Below are 6 point defects in crystals that contain boron. Their substitution energy and maximum gap near the Fermi level come from HSE06 calculations carried out in VASP.

| crystal | crystal structure | defect | substitution energy (eV) | max. gap near the Fermi level (eV) |
|---|---|---|---|---|
| BaGeB2O6 | R-3 | S-doped, cell of 40 atoms | 4.095 | 5.0 |
| BN | zinc blende | Ga-doped, cell of 54 atoms | 5.076 | 5.6 |
| B | R-3m | Li-doped, cell of 48 atoms | 4.240 | 0.8 |
| SiB3 | Imma | Sn-doped, cell of 32 atoms | 1.104 | 1.7 |
| Mg3BN3 | P6_3/mmc | Se-doped, cell of 56 atoms | 1.808 | 1.8 |
| KZn2BBr2O3 | R32 | Cd-doped, cell of 63 atoms | 0.879 | 5.1 |

Among these crystals, Cd-doped KZn2BBr2O3 has the lowest substitution energy, 0.879 eV, while that of Ga-doped BN is highest, 5.076 eV. Sorting the crystals by substitution energy gives no clear pattern in their maximum gap near the Fermi level. Defect energies are given for neutral defects, with atoms exchanged with the pure elements.